Carbon vacancies in crystals that contain carbon: defect formation energy, outward shift of the neighbours and maximum shift of a host atom

UPET calculations with PET-OMat-S gave the defect formation energy, outward shift of the neighbours and maximum shift of a host atom of the 7 carbon vacancies in crystals that contain carbon in the table.

```
crystal,crystal structure,defect,defect formation energy (eV),mean outward shift of neighbours (Å),max. shift of a host atom (Å)
Si5PbC6,P3m1,"C vacancy (site 1 of 6), cell of 35 atoms",-2.7,0.133,0.138
HfTaNbC3,P3m1,"C vacancy (next to 3 Hf and 3 Ta), cell of 23 atoms",0.9,0.059,0.071
Si2GeC,Cmm2,"C vacancy (site 2 of 2), cell of 31 atoms",1.5,0.087,0.535
Zr3CN,R3c,"C vacancy, cell of 29 atoms",1.5,0.053,0.108
Ta3CN2,R32,"C vacancy, cell of 23 atoms",2.5,0.021,0.024
Zr2AlC,P6_3/mmc,"C vacancy, cell of 31 atoms",2.9,0.057,0.071
SiC,R3m,"C vacancy (site 2 of 5), cell of 39 atoms",3.6,0.061,0.072
```

Of all entries, the C vacancy in Si5PbC6 reaches the largest outward shift of the neighbours, 0.133 Å, while the C vacancy in Ta3CN2 has the smallest outward shift of the neighbours, 0.021 Å. In this table, a larger maximum shift of a host atom usually comes with a larger outward shift of the neighbours. An exception: the C vacancy in Zr3CN has a larger maximum shift of a host atom than the C vacancy in HfTaNbC3 (0.108 Å against 0.071 Å), yet its outward shift of the neighbours is smaller (0.053 Å against 0.059 Å). The 3 crystals that contain silicon have a mean outward shift of the neighbours of 0.094 Å, the others one of 0.048 Å. The defects are neutral, and their energies are for atoms exchanged with the pure elements.